Films with (111) faces: surface energy, mean nearest-neighbour distance and work function

Below you'll find the surface energy, mean nearest-neighbour distance and work function of 17 films with (111) faces. Everything was calculated in VASP at the r2SCAN level.

| crystal | crystal structure | film | surface energy (J/m²) | mean nearest-neighbour distance (Å) | work function (eV) |
|---|---|---|---|---|---|
| Rb2SbCl6(111) | Fm-3m | 5.8 Å | 0.1 | 2.7175 | 5.248 |
| Ba(111) | fcc | 10.7 Å | 0.3 | 4.4717 | 2.320 |
| Sr(111) | bcc | 5.4 Å | 0.4 | 3.8973 | 2.269 |
| Cd3Ni(111) | Cu3Au type | 9.5 Å | 0.6 | 2.7573 | 4.309 |
| YIn3(111) | Cu3Au type | 10.5 Å | 0.7 | 3.2001 | 4.028 |
| YGa3(111) | Cu3Au type | 14.6 Å | 0.9 | 2.9167 | 4.042 |
| Al(111) | fcc | 14.0 Å | 0.9 | 2.8210 | 4.048 |
| LuGa3(111) | Cu3Au type | 4.8 Å | 1.0 | 2.6709 | 3.523 |
| HgPt3(111) | Cu3Au type | 9.2 Å | 1.1 | 2.7906 | 5.160 |
| Ni2Si(111) | antifluorite | 12.1 Å | 1.5 | 2.2522 | 4.527 |
| Cu3Pt(111) | Cu3Au type | 4.2 Å | 1.7 | 2.5419 | 5.075 |
| CoSi2(111) | fluorite | 18.4 Å | 1.7 | 2.2907 | 5.247 |
| Ni3Ge(111) | Cu3Au type | 6.1 Å | 1.8 | 2.4648 | 4.865 |
| Ru2P(111) | antifluorite | 15.8 Å | 1.9 | 2.3748 | 4.691 |
| Rh(111) | fcc | 4.4 Å | 2.2 | 2.6236 | 5.189 |
| TiNi3(111) | Cu3Au type | 4.1 Å | 2.4 | 2.4093 | 4.730 |
| TaRu3(111) | Cu3Au type | 4.5 Å | 2.4 | 2.5568 | 4.703 |

Crystals with a larger mean nearest-neighbour distance mostly have a lower surface energy. It doesn't hold for TaRu3(111) compared with Ni2Si(111). Its mean nearest-neighbour distance is larger (2.5568 Å against 2.2522 Å), yet its surface energy, at 2.4 J/m², is higher than that of Ni2Si(111), at 1.5 J/m².

There's a further exception with Rb2SbCl6(111) and YIn3(111). The mean nearest-neighbour distance of YIn3(111) (3.2001 Å) is larger than that of Rb2SbCl6(111) (2.7175 Å), and yet the surface energy of YIn3(111), 0.7 J/m², is higher than that of Rb2SbCl6(111), 0.1 J/m². LuGa3(111) and Rh(111) have nearly the same mean nearest-neighbour distance, 2.6709 Å and 2.6236 Å, but their surface energy differs clearly: 1.0 J/m² against 2.2 J/m².